On the outward shift of the neighbours and density of states near the Fermi level of point defects in crystals that contain tellurium

The table that follows gives calculated values of outward shift of the neighbours and density of states near the Fermi level for 8 point defects in crystals that contain tellurium. All calculations were run in the unnamed plane-wave code with r2SCAN.

| crystal | crystal structure | defect | mean outward shift of neighbours (Å) | DOS within 0.4 eV of the Fermi level (states/eV per atom) |
|---|---|---|---|---|
| PtTe2 | CdI2 type | Pt-on-Te antisite, cell of 27 atoms | -0.2 | 0.310 |
| Ag3BiTe4 | C2/m | Te vacancy (next to 4 Ag and 2 Bi), cell of 23 atoms | 0.0 | 0.353 |
| In4Te3 | R-3m | In vacancy (next to 3 In and 3 Te), cell of 27 atoms | 0.1 | 0.405 |
| FeTe2 | Pnnm | Fe vacancy, cell of 23 atoms | 0.0 | 0.369 |
| Pd2Te3 | R-3 | Pd vacancy (8-fold site), cell of 39 atoms | -0.1 | 0.491 |
| GeSn2Te4 | C2/m | Te vacancy (5-fold site), cell of 34 atoms | 0.1 | 0.367 |
| ReMoTe2S2 | Imm2 | S-on-Mo antisite, cell of 24 atoms | -0.2 | 0.382 |
| Sb3Te2 | R-3m | Sb-on-Te antisite, cell of 65 atoms | 0.0 | 0.493 |

No crystal in the table exceeds the Sb-on-Te antisite in Sb3Te2 in density of states near the Fermi level (0.493 states/eV per atom), and none falls below the Pt-on-Te antisite in PtTe2 (0.310 states/eV per atom). Across these crystals, density of states near the Fermi level and outward shift of the neighbours appear to vary independently of one another.